Calculated defect formation energy and outward shift of the neighbours of point defects in crystals that contain gallium

Using VASP with PBE, I calculated the defect formation energy and outward shift of the neighbours of 12 point defects in crystals that contain gallium, and these are the values.

| crystal | crystal structure | defect | defect formation energy (eV) | mean outward shift of neighbours (Å) |
|---|---|---|---|---|
| Al5GaIn2N8 | P3m1 | Al vacancy (site 4 of 5), cell of 47 atoms | 8.1 | 0.351 |
| GaInCu2S4 | I-4 | In-on-Cu antisite (site 1 of 2), cell of 32 atoms | 2.1 | 0.267 |
| YSc4GaN6 | P2/m | Y-on-Sc antisite (site 1 of 2), cell of 24 atoms | 0.6 | 0.065 |
| AlGa4InN6 | P3m1 | N vacancy (site 5 of 6), cell of 35 atoms | 4.8 | 0.029 |
| GaInAsP | P3m1 | Ga-on-As antisite, cell of 36 atoms | 1.8 | -0.003 |
| AlGa3P4 | Pmm2 | Al-on-Ga antisite (site 2 of 2), cell of 32 atoms | -0.4 | -0.005 |
| GaInSbAs | R3m | As-on-In antisite, cell of 28 atoms | 1.5 | -0.019 |
| AlGa2P3 | P3m1 | Al vacancy (site 1 of 2), cell of 35 atoms | 4.9 | -0.069 |
| AlGa2InO6 | Cm | Al-on-Ga antisite (4-fold site), cell of 30 atoms | -2.6 | -0.077 |
| GaInN2 | P3m1 | N vacancy (site 3 of 6), cell of 35 atoms | 1.1 | -0.083 |
| Ga3In5N8 | P-4 | Ga-on-In antisite (site 1 of 4), cell of 32 atoms | -1.1 | -0.156 |
| GaInSbP | Pmm2 | P-on-Sb antisite, −1.6% biaxial strain in the (001) plane, cell of 32 atoms | -0.5 | -0.206 |

As a tendency, I see a higher defect formation energy in the crystals whose outward shift of the neighbours is larger. Compared with the Al vacancy in AlGa2P3, the Y-on-Sc antisite in YSc4GaN6 has a larger outward shift of the neighbours (0.065 Å against -0.069 Å) and still a defect formation energy that is lower (0.6 eV against 4.9 eV). At the top of the range in outward shift of the neighbours is the Al vacancy in Al5GaIn2N8 with 0.351 Å, at the bottom the P-on-Sb antisite in GaInSbP with -0.206 Å. Each defect is neutral, and its energy assumes that atoms are exchanged with the pure elements.